**Surface energy, mean nearest-neighbour distance and density of states near the Fermi level: values for films with (11-20) faces that contain carbon**

Calculations with r2SCAN in VASP supplied the surface energy, mean nearest-neighbour distance and density of states near the Fermi level shown below for 16 films with (11-20) faces that contain carbon.

| crystal | crystal structure | film | surface energy (J/m²) | mean nearest-neighbour distance (Å) | DOS within 0.2 eV of the Fermi level (states/eV per atom) |
|---|---|---|---|---|---|
| SnC(11-20) | R-3m | 5.3 Å | 0.6 | 1.79 | 0.336 |
| SrHfB2C2(11-20) | P-3m1 | 7.4 Å | 1.0 | 1.98 | 0.366 |
| Si2GeSnC2(11-20) | P3m1 | 7.0 Å | 1.2 | 1.97 | 0.414 |
| MoSiC2(11-20) | R3m | 4.6 Å | 1.9 | 1.87 | 0.388 |
| WSiC2(11-20) | R3m | 7.7 Å | 2.1 | 1.89 | 0.364 |
| TaNbC2(11-20) | P-6m2 | 5.5 Å | 2.3 | 2.08 | 0.234 |
| V2SiC(11-20) | R-3m | 4.3 Å | 2.3 | 2.06 | 0.490 |
| NbSi3C4(11-20) | R3m | 7.8 Å | 2.3 | 1.86 | 0.171 |
| V2AsC(11-20) | P6_3/mmc | 7.7 Å | 2.3 | 2.12 | 0.806 |
| TaMoCN(11-20) | P-6m2 | 5.8 Å | 2.6 | 2.05 | 0.461 |
| ZrHf2CN(11-20) | R3m | 6.5 Å | 2.7 | 2.11 | 0.756 |
| Zr2CN(11-20) | R-3m | 9.8 Å | 3.2 | 2.23 | 0.394 |
| TiTaCN(11-20) | R3m | 4.6 Å | 3.3 | 2.09 | 0.455 |
| NbVC(11-20) | P3m1 | 6.0 Å | 3.3 | 2.02 | 0.858 |
| Ta2C(11-20) | CdI2 type | 4.6 Å | 3.6 | 2.10 | 0.733 |
| TiNbC2(11-20) | R-3m | 4.6 Å | 3.7 | 2.15 | 0.523 |

In this table the highest surface energy belongs to TiNbC2(11-20) (3.7 J/m²) and the lowest to SnC(11-20) (0.6 J/m²). There is a general tendency for the mean nearest-neighbour distance to be larger in crystals with a higher surface energy. One exception is NbVC(11-20): its surface energy of 3.3 J/m² is higher than the 2.3 J/m² of V2AsC(11-20), but its mean nearest-neighbour distance, 2.02 Å, is smaller than that of V2AsC(11-20), 2.12 Å.